Computed electron affinity, ionisation energy and minimum direct gap for films that contain silicon

We calculated the electron affinity, ionisation energy and minimum direct gap of 11 films that contain silicon with LAK in VASP 6.6.1, and the results are listed below. Before these calculations, all structures were relaxed with r2SCAN.

| crystal | crystal structure | film | electron affinity (eV) | ionisation energy (eV) | minimum direct gap (eV) |
|---|---|---|---|---|---|
| SrGaSiH(11-20) | P3m1 | 8.3 Å | 3.303 | 4.08 | 0.989 |
| Si2GeC(110) | I-42d | 3.5 Å | 4.160 | 5.10 | 1.325 |
| Si5Ge(100) | Imm2 | 5.8 Å, H-capped | 3.015 | 5.05 | 2.040 |
| Si2Ge3Sn(100) | Pmn2_1 | 8.1 Å, H-capped | 3.081 | 4.76 | 1.682 |
| SnSiO4(100) | P-42_1m | 9.1 Å | 4.936 | 7.76 | 2.820 |
| SiO2(100) | rutile | 6.3 Å | 3.592 | 9.19 | 5.659 |
| Si3Sn(11-20) | P3m1 | 6.0 Å, H-capped | 2.753 | 5.32 | 2.840 |
| MgSiN2(010) | Pna2_1 | 16.2 Å | 2.109 | 5.71 | 3.812 |
| SiGeO4(010) | Pc | 21.2 Å | 4.872 | 8.35 | 3.500 |
| BeSiAs2(110) | I-42d | 15.1 Å | 4.644 | 5.46 | 1.446 |
| BSi2As(110) | I-42d | 3.6 Å | 4.459 | 4.90 | 0.772 |

Looking down the minimum direct gap column, the largest value belongs to SiO2(100) (5.659 eV) and the smallest to BSi2As(110) (0.772 eV). The minimum direct gap and the ionisation energy mostly go up together in this table: a larger minimum direct gap usually comes with a higher ionisation energy. Si5Ge(100) goes against this: its minimum direct gap is larger than that of BeSiAs2(110) (2.040 eV against 1.446 eV), yet its ionisation energy is lower (5.05 eV against 5.46 eV). Taking the 3 crystals that contain oxygen on their own, their minimum direct gap averages 3.993 eV. For the remaining crystals the mean is 1.863 eV.